The table below lists the lattice parameter a and longitudinal speed of sound of 10 crystals of space group P3m1 that contain selenium, as calculated with PBEsol in the unnamed plane-wave code.

| crystal | a (Å) | longitudinal speed of sound (km/s) |
|---|---|---|
| Hg4TeSe3 | 4.403 | 2.866 |
| Hg4Se3S | 4.290 | 3.004 |
| Cd6TeSe5 | 4.348 | 3.409 |
| Cd4TeSe3 | 4.374 | 3.425 |
| Zn3Te2Se | 4.193 | 3.941 |
| MgCd5Se3S3 | 4.192 | 3.975 |
| Cd6SeS5 | 4.152 | 4.044 |
| Zn4TeSe3 | 4.055 | 4.173 |
| Mg4TeSe2S | 4.252 | 4.462 |
| Zn5CdSe2S4 | 3.898 | 4.755 |

Of all the entries, Hg4TeSe3 shows the largest lattice parameter a (4.403 Å) and Zn5CdSe2S4 the smallest (3.898 Å). A higher longitudinal speed of sound is usually accompanied by a smaller lattice parameter a in this table. Not every pair follows the trend. Cd4TeSe3, whose longitudinal speed of sound is higher than that of Hg4Se3S (3.425 km/s versus 3.004 km/s), has a lattice parameter a of 4.374 Å, which is larger than the 4.290 Å found for Hg4Se3S. The sequence Zn4TeSe3 4.055 Å, Cd4TeSe3 4.374 Å, Hg4TeSe3 4.403 Å shows the lattice parameter a growing with each step down the group. The 3 crystals that contain zinc have a mean lattice parameter a of 4.049 Å, compared with 4.287 Å for the others.